The following table reports calculated Debye temperature, density and longitudinal speed of sound for 9 crystals that contain zinc. The calculations were made with PET-MAD-S 1.6, and UPET was used throughout.

\begin{tabular}{lrrrr}
\hline
crystal & structure & elastic Debye temperature (K) & density (g/cm³) & longitudinal speed of sound (km/s) \\
\hline
ZnAu2GeTe2Se2 & P1 & 134.0 & 7.1 & 2.2 \\
ZnSn3Te4 & Pm-3m & 203.0 & 6.4 & 3.4 \\
Zn3Cd2PbSe6 & Cm & 195.1 & 5.8 & 3.4 \\
Zn2Cd4Te5Se & Pmm2 & 183.2 & 5.6 & 3.4 \\
ZnCd3Te2Se2 & Cmm2 & 186.4 & 5.6 & 3.5 \\
Zn3CdTeSe2S & Pmm2 & 248.5 & 5.3 & 4.1 \\
ZnCu3SiSn3P8 & C2 & 301.7 & 4.5 & 5.0 \\
Mg2Zn2TeSe3 & Cm & 246.4 & 4.3 & 4.2 \\
Mg2ZnCdS4 & Cm & 302.4 & 3.3 & 5.3 \\
\hline
\end{tabular}

The values of density lie between 3.3 g/cm³, found for Mg2ZnCdS4, and 7.1 g/cm³, found for ZnAu2GeTe2Se2. A tendency is apparent: the density is mostly lower in those crystals where the longitudinal speed of sound is higher. The tendency does not hold for ZnCu3SiSn3P8 and Mg2Zn2TeSe3. With a longitudinal speed of sound of 5.0 km/s, ZnCu3SiSn3P8 lies above Mg2Zn2TeSe3 at 4.2 km/s, yet the density of ZnCu3SiSn3P8 is higher, with 4.5 g/cm³ against 4.3 g/cm³.